**Crystals with the rock-salt structure: calculated mean nearest-neighbour distance, transverse speed of sound and longitudinal speed of sound**

The following table summarizes the mean nearest-neighbour distance, transverse speed of sound and longitudinal speed of sound of 12 crystals with the rock-salt structure, as calculated with VASP 6.6.1 at the PBE level.

```
crystal,mean nearest-neighbour distance (Å),transverse speed of sound (km/s),longitudinal speed of sound (km/s)
SnSb,3.0943,1.949,3.575
SnSe,3.0287,2.211,3.838
InS,2.8459,1.453,3.703
ScAs,2.7443,3.356,5.731
HfP,2.6163,2.870,5.115
ScS,2.6110,3.848,6.902
SrO,2.6026,3.378,5.707
PdS,2.5263,2.118,4.850
YN,2.4521,4.570,7.440
InN,2.3540,3.370,5.884
GeC,2.1902,4.003,6.772
GaN,2.1366,4.422,7.432
```

The smallest mean nearest-neighbour distance is obtained for GaN, with 2.1366 Å, and the largest for SnSb, with 3.0943 Å. A larger mean nearest-neighbour distance is generally accompanied by a lower longitudinal speed of sound, although the trend is not strict. An exception is found for ScAs and PdS. The mean nearest-neighbour distance of ScAs is larger (2.7443 Å against 2.5263 Å), yet its longitudinal speed of sound is higher (5.731 km/s against 4.850 km/s). A further exception is found for ScS and InN. Although the mean nearest-neighbour distance of ScS is larger (2.6110 Å against 2.3540 Å), its longitudinal speed of sound is higher (6.902 km/s against 5.884 km/s).